Here we collect calculated minimum direct gap and electron affinity for 10 films that contain cadmium. The calculations used PBE+D3(BJ) and were run in SIESTA. Structural relaxation was done beforehand with PBEsol.

| crystal | crystal structure | film | minimum direct gap (eV) | electron affinity (eV) |
|---|---|---|---|---|
| CdO(10-10) | wurtzite | 15.7 Å | 0.258 | 5.285 |
| ZnCdHg4Se6(010) | Cm | 19.2 Å | 0.514 | 4.919 |
| CdSe(10-10) | wurtzite | 18.6 Å | 1.185 | 4.553 |
| Cd2AsBr(11-20) | P3m1 | 6.7 Å | 1.266 | 3.949 |
| HgCdTe2(11-20) | P3m1 | 9.2 Å | 1.523 | 3.613 |
| MgZn2CdO4(010) | Cm | 6.6 Å | 1.597 | 4.176 |
| CdHg4Te4Se(11-20) | R3m | 4.6 Å | 1.796 | 3.270 |
| MgCdSe2(110) | I-42d | 8.5 Å | 2.270 | 3.818 |
| Be2CdHgS4(11-20) | P3m1 | 5.6 Å | 2.297 | 3.544 |
| MgCd4Se5(100) | I-4m2 | 4.3 Å | 2.308 | 3.413 |

Crystals with a larger minimum direct gap mostly have a smaller electron affinity, though this is a tendency and not a strict rule. Be2CdHgS4(11-20) and CdHg4Te4Se(11-20) go against this trend. Be2CdHgS4(11-20) has the larger minimum direct gap of the two (2.297 eV against 1.796 eV), yet its electron affinity (3.544 eV) is larger than that of CdHg4Te4Se(11-20) (3.270 eV). The electron affinity ranges from 3.270 eV for CdHg4Te4Se(11-20) to 5.285 eV for CdO(10-10).